The table lists the minimum direct gaps of 10 crystals of three elements, calculated with LDA in Quantum ESPRESSO. Before these calculations, the structures were relaxed with r2SCAN. The mean atomic mass requires no calculation beyond the formula.

| crystal | structure | mean atomic mass (u) | minimum direct gap (eV) |
|---|---|---|---|
| CdPbS2 | P3m1 | 95.9 | 1.7 |
| TaO2F | P4/mmm | 58.0 | 2.5 |
| CaMg3Se4 | Cm | 53.6 | 2.3 |
| Sc2CdS4 | spinel | 47.2 | 0.7 |
| NaReO4 | I4_1/a | 45.5 | 3.5 |
| LiInO2 | I4_1/amd | 38.4 | 2.5 |
| SiGeO4 | Imm2 | 27.5 | 4.2 |
| GaB2N3 | P3m1 | 22.2 | 2.4 |
| GeC3O8 | C2 | 19.7 | 4.3 |
| Al5B2N7 | R3m | 18.2 | 3.8 |

A larger minimum direct gap generally goes with a lower mean atomic mass. An exception: NaReO4, with a larger minimum direct gap than GaB2N3 (3.5 eV against 2.4 eV), has a mean atomic mass of 45.5 u, which is higher than the 22.2 u of GaB2N3.